# Nitrogen vacancies: defect formation energy and maximum gap near the Fermi level

For 12 nitrogen vacancies, the table gives defect formation energy and maximum gap near the Fermi level. The values come from PBE calculations that I run in Quantum ESPRESSO.

```json
[
  {"crystal": "InAlN2", "crystal structure": "P3m1", "defect": "N vacancy (site 5 of 6), cell of 35 atoms", "defect formation energy (eV)": 1.532, "max. gap near the Fermi level (eV)": 0.58},
  {"crystal": "YSc2N3", "crystal structure": "P2/m", "defect": "N vacancy (site 3 of 4), cell of 23 atoms", "defect formation energy (eV)": 3.280, "max. gap near the Fermi level (eV)": 0.46},
  {"crystal": "Sc6GaIn2N9", "crystal structure": "P-31m", "defect": "N vacancy (site 3 of 3), cell of 35 atoms", "defect formation energy (eV)": 3.772, "max. gap near the Fermi level (eV)": 0.42},
  {"crystal": "AlIn3N4", "crystal structure": "Pm", "defect": "N vacancy (site 3 of 4), cell of 31 atoms", "defect formation energy (eV)": 1.928, "max. gap near the Fermi level (eV)": 1.38},
  {"crystal": "Ge3N4", "crystal structure": "P6_3/m", "defect": "N vacancy (site 1 of 2), cell of 27 atoms", "defect formation energy (eV)": 2.533, "max. gap near the Fermi level (eV)": 1.31},
  {"crystal": "Al3Ga2In3N8", "crystal structure": "P3m1", "defect": "N vacancy (next to 1 Ga and 3 In), cell of 47 atoms", "defect formation energy (eV)": 1.198, "max. gap near the Fermi level (eV)": 0.40},
  {"crystal": "ZrTiN2O", "crystal structure": "Cc", "defect": "N vacancy (site 2 of 2), cell of 29 atoms", "defect formation energy (eV)": 2.746, "max. gap near the Fermi level (eV)": 1.13},
  {"crystal": "Ga3InN4", "crystal structure": "Amm2", "defect": "N vacancy (next to 3 Ga and 1 In), −0.5% biaxial strain in the (010) plane, cell of 31 atoms", "defect formation energy (eV)": 2.304, "max. gap near the Fermi level (eV)": 1.59},
  {"crystal": "Al2GaN3", "crystal structure": "P3m1", "defect": "N vacancy (site 3 of 6), cell of 47 atoms", "defect formation energy (eV)": 3.643, "max. gap near the Fermi level (eV)": 1.87},
  {"crystal": "Sc4AlN5", "crystal structure": "C2/m", "defect": "N vacancy (next to 1 Al and 5 Sc), cell of 29 atoms", "defect formation energy (eV)": 3.221, "max. gap near the Fermi level (eV)": 0.33},
  {"crystal": "Si2Ge3SnN8", "crystal structure": "Pm", "defect": "N vacancy (site 2 of 8), cell of 27 atoms", "defect formation energy (eV)": 1.656, "max. gap near the Fermi level (eV)": 0.77},
  {"crystal": "AlGaIn2N4", "crystal structure": "Cm", "defect": "N vacancy (site 6 of 8), cell of 31 atoms", "defect formation energy (eV)": 2.575, "max. gap near the Fermi level (eV)": 1.31}
]
```

The maximum gap near the Fermi level tells you little about the defect formation energy here. The two show no clear link in this table. Of all the crystals here, the N vacancy in Al2GaN3 comes out with the largest maximum gap near the Fermi level (1.87 eV), while the N vacancy in Sc4AlN5 has the smallest (0.33 eV). The crystals that contain scandium (3 of them) have a mean maximum gap near the Fermi level of 0.40 eV, the others one of 1.15 eV.